Each row is one of 7 crystals with the Heusler structure. The columns give the formation energy, Young's modulus, Fermi velocity and volume per atom. These are calculated values, obtained with PBE in GPAW.

```
crystal  formation energy (eV/atom)  Young's modulus (GPa)  mean Fermi velocity (×10⁵ m/s)  volume per atom (Å³)
LiGa2Pd                     -0.5271                  76.82                          10.118                14.823
CuRh2Sn                     -0.3320                 168.74                           5.047                15.097
Li2AlAg                     -0.1591                  48.78                          10.293                15.540
LiPd2Sb                     -0.5986                  80.00                           7.746                16.179
TaWMo2                      -0.1323                 303.21                           7.123                16.347
LiMg2Pt                     -0.6141                  88.46                           8.223                16.631
LiMg2Ag                     -0.2203                  65.32                          10.373                18.619
```

Crystals with a higher Fermi velocity mostly have a lower Young's modulus. There are exceptions. TaWMo2 is an exception. Its Fermi velocity is higher than that of CuRh2Sn (7.123 ×10⁵ m/s against 5.047 ×10⁵ m/s). Yet its Young's modulus is higher: 303.21 GPa against 168.74 GPa. The Young's modulus is highest for TaWMo2 and lowest for Li2AlAg. The values are 303.21 GPa and 48.78 GPa.